## Calculated bulk modulus and Young's modulus for crystals of space group Amm2

We calculate the bulk modulus and Young's modulus of 12 crystals of space group Amm2 with PBE in VASP and collect the values in the table below.

```
crystal     bulk modulus (GPa)  Young's modulus (GPa)
TaW2CN2                    365                 578.47
ZnBe3O4                    167                 206.43
Ba2TiPbO6                   93                 141.39
Al4As3P                     71                 104.31
Al4SbAsP2                   68                  98.79
Ga4SbAsP2                   62                  98.36
Al3GaSb3P                   54                  80.97
MgZn3TeS3                   57                  66.86
In4SbAsP2                   49                  64.44
MgCd2HgS4                   53                  46.83
MgCd2HgSe4                  44                  39.93
K4Ag2AsP                    21                  26.95
```

The Young's modulus ranges from 26.95 GPa for K4Ag2AsP to 578.47 GPa for TaW2CN2. In most pairs of crystals, the one with the higher Young's modulus also has the higher bulk modulus. Al3GaSb3P breaks the pattern relative to MgZn3TeS3. Its Young's modulus is higher (80.97 GPa against 66.86 GPa), and still its bulk modulus is lower (54 GPa against 57 GPa). The Young's modulus decreases steadily along Al4SbAsP2 98.79 GPa, Ga4SbAsP2 98.36 GPa, In4SbAsP2 64.44 GPa, where only one element moves down its group.